The table below lists the volume per atom and net spin moment per atom of 6 crystals of space group Cm, all calculated at the PBE level with the unnamed plane-wave code.

<table>
<tr><th>crystal</th><th>volume per atom (Å³)</th><th>net moment per atom (μB)</th></tr>
<tr><td>Co5NiRu</td><td>11.369</td><td>1.2</td></tr>
<tr><td>NaCo5O3F5</td><td>11.751</td><td>1.1</td></tr>
<tr><td>Co5Ru3Si8</td><td>12.476</td><td>0.1</td></tr>
<tr><td>Ta2VMoO8</td><td>13.226</td><td>0.3</td></tr>
<tr><td>Al3Cu4PtRu4</td><td>13.534</td><td>0.1</td></tr>
<tr><td>Mn2PI</td><td>21.476</td><td>0.0</td></tr>
</table>

Of the crystals in the table, Mn2PI has the largest volume per atom, at 21.476 Å³, and Co5NiRu the smallest, at 11.369 Å³. A larger volume per atom tends to go with a smaller net spin moment per atom in this table. Compare Ta2VMoO8 with Co5Ru3Si8. With 13.226 Å³ against 12.476 Å³, Ta2VMoO8 has a larger volume per atom, yet its net spin moment per atom of 0.3 μB is larger than the 0.1 μB of Co5Ru3Si8.